## Densities of states near the Fermi level of crystals of two elements

This screening covered 15 crystals of two elements. Their densities of states near the Fermi level were computed with PBE in CP2K and are collected in the table. All calculations start from structures previously relaxed with PBEsol. Keep in mind that the mean atomic mass is taken from the formula and is not an output of the calculations.

```
crystal    structure  mean atomic mass (u)  DOS within 0.2 eV of the Fermi level (states/eV per atom)
PdRh          P4/mmm                   105                                                        1.7
Ti2W            Cmmm                    93                                                        1.6
HfV          WC type                   115                                                        1.4
VSe        NiAs type                    65                                                        0.8
ZrMo2    cubic Laves                    94                                                        0.6
MoN          WC type                    55                                                        0.5
MoB2          P6/mmm                    39                                                        0.5
AuPb4           Ccce                   205                                                        0.5
Ga4Te        P-42_1c                    81                                                        0.4
Mg3Sn       P6_3/mmc                    48                                                        0.4
NiAs2           Pnnm                    70                                                        0.4
Ta2W3           R-3m                   183                                                        0.4
YGa2          P6/mmm                    76                                                        0.4
HfSi2           Fddd                    78                                                        0.3
GaAu            Pnma                   133                                                        0.2
```

Knowing the mean atomic mass of a crystal in this set tells us little about its density of states near the Fermi level. Compare Ti2W (mean atomic mass 93 u, density of states near the Fermi level 1.6 states/eV per atom) with ZrMo2 (mean atomic mass 94 u, density of states near the Fermi level 0.6 states/eV per atom). The mean atomic mass nearly agrees, while the density of states near the Fermi level does not. The 3 crystals that contain gallium have a mean density of states near the Fermi level of 0.3 states/eV per atom, compared with 0.8 states/eV per atom for the rest.